# Density, mean nearest-neighbour distance and formation energy of crystals that contain nickel from calculation

For 12 crystals that contain nickel, the density, mean nearest-neighbour distance and formation energy listed here were calculated with SevenNet-l3i5, using SevenNet.

| crystal | density (g/cm³) | mean nearest-neighbour distance (Å) | formation energy (eV/atom) |
|---|---|---|---|
| NiPtSi2 (Pmn2_1) | 9.33 | 2.35 | −0.6026 |
| NiGe (Pnma) | 8.02 | 2.37 | −0.3224 |
| NiPt7Si4Ge4 (Pm) | 12.02 | 2.44 | −0.5617 |
| NiCu (Cmmm) | 9.01 | 2.45 | 0.0537 |
| Fe3Co3Ni4Pd2 (Cm) | 9.48 | 2.45 | 0.1145 |
| Hf3CoNiSi3 (Cmc2_1) | 10.03 | 2.45 | −0.8819 |
| Ni3W2Si (P6_3/mmc) | 12.90 | 2.46 | −0.3157 |
| MnAl2Ni (P4/mmm) | 5.53 | 2.52 | −0.5025 |
| HfNi2 (cubic Laves) | 11.91 | 2.58 | −0.4851 |
| NiMo (CsCl type) | 9.50 | 2.60 | 0.1686 |
| NiPt (P4/mmm) | 15.72 | 2.64 | −0.1127 |
| LaNi2Pt3 (Cmmm) | 13.45 | 2.67 | −0.6338 |

Of the crystals listed, NiMo has the highest formation energy, 0.1686 eV/atom, and Hf3CoNiSi3 the lowest, −0.8819 eV/atom. Judging from this table, the mean nearest-neighbour distance says little about the formation energy.

Despite almost equal mean nearest-neighbour distances, 2.44 Å for NiPt7Si4Ge4 and 2.45 Å for NiCu, the two differ clearly in formation energy: −0.5617 eV/atom against 0.0537 eV/atom. On average, the formation energy is −0.5905 eV/atom for the 4 crystals that contain silicon, against −0.2150 eV/atom for the rest.

These calculations leave open whether all of the crystals can be made. Some of them exist only on paper.